The table below lists the electron affinity and band gap of 8 films that contain selenium, calculated with optB88-vdW in VASP 6.6.1. Each crystal structure was first relaxed with PBEsol, and the calculations were then performed on the relaxed structures.

| crystal | crystal structure | film | electron affinity (eV) | band gap (eV) |
|---|---|---|---|---|
| MgPbSeS(11-20) | R3m | 4.0 Å | 3.0 | 2.475 |
| Pb2SeS(110) | P4/mmm | 12.0 Å | 3.6 | 0.973 |
| GeSnTeSe(010) | R3m | 4.2 Å | 4.1 | 0.801 |
| K2SeBr2O5(11-20) | – | 12 Å, Se at the surface | 3.8 | 2.260 |
| Os3Te2Se4(001) | – | 9 Å, Te at the surface | 4.5 | 0.232 |
| OsSe2(001) | – | 9 Å, Se at the surface | 4.7 | 0.281 |
| CdSe(10-10) | wurtzite | 7.5 Å | 4.6 | 1.269 |
| Ge5Te2Se2S(010) | Cm | 4.0 Å | 3.8 | 1.394 |

Crystals with a larger electron affinity tend to have a smaller band gap, although the trend is not perfect. CdSe(10-10) and GeSnTeSe(010) go against this tendency. The electron affinity is larger for CdSe(10-10) (4.6 eV) than for GeSnTeSe(010) (4.1 eV), whereas the band gap of CdSe(10-10), 1.269 eV, is larger than that of GeSnTeSe(010), 0.801 eV. Of the crystals in the table, MgPbSeS(11-20) has the largest band gap (2.475 eV) and Os3Te2Se4(001) the smallest band gap (0.232 eV).